Crystals of space group R3m that contain arsenic, with formation energy and lattice parameter a

Listed: formation energy and lattice parameter a of 6 crystals of space group R3m that contain arsenic, computed with PW91 in SIESTA. The mean atomic mass is not a calculated result. It follows from the formula.

```
crystal	mean atomic mass (u)	formation energy (eV/atom)	a (Å)
Ga3In2As5	81.34	-0.296	4.2105
HgPtAs2	136.38	0.138	4.2262
MgPtAs2	92.31	-0.052	4.2450
Hg2AsCl	127.89	-0.335	4.4756
Hg2AsBr	139.00	-0.327	4.4860
Hg2AsI	150.75	-0.308	4.5289
```

Where the mean atomic mass is higher, the lattice parameter a is usually larger as well. The trend is not followed by HgPtAs2 and MgPtAs2. The mean atomic mass of HgPtAs2 is higher (136.38 u, against 92.31 u for MgPtAs2), while the lattice parameter a of HgPtAs2, at 4.2262 Å, is smaller than the 4.2450 Å of MgPtAs2. The largest lattice parameter a is found for Hg2AsI (4.5289 Å), the smallest for Ga3In2As5 (4.2105 Å).